Table of elastic constant C12, transverse speed of sound and lattice parameter a for crystals of space group P4/mmm that contain nitrogen

The table below lists the elastic constant C12, transverse speed of sound and lattice parameter a of 13 crystals of space group P4/mmm that contain nitrogen, calculated with SevenNet-l3i5 in SevenNet. Keep in mind that these calculations say nothing about whether each crystal can be made. Some are known only from calculations.

```
crystal	C12 (GPa)	transverse speed of sound (km/s)	a (Å)
TaNbN2	366.83	1.65	3.14
HfCrN2	193.43	2.70	3.11
HfVN2	249.78	2.88	3.10
TiRuCN	285.02	3.02	3.08
TaPbNO2	104.57	3.10	4.05
ZrCrN2	190.63	3.65	3.15
Zr3HfN4	212.02	3.73	3.25
ZrHfCN	190.81	3.87	3.27
TiCrN2	170.64	3.90	2.96
HfVCN	246.25	3.98	3.17
CaTaNO2	93.74	4.00	4.00
GaAlN2	58.98	4.64	2.95
YScN2	90.12	4.81	3.36
```

The transverse speed of sound mostly falls as the elastic constant C12 rises. It does not hold for HfVCN and TaPbNO2. Here the crystal with the higher elastic constant C12, HfVCN (246.25 GPa against 104.57 GPa), is also the one whose transverse speed of sound is higher (3.98 km/s against 3.10 km/s).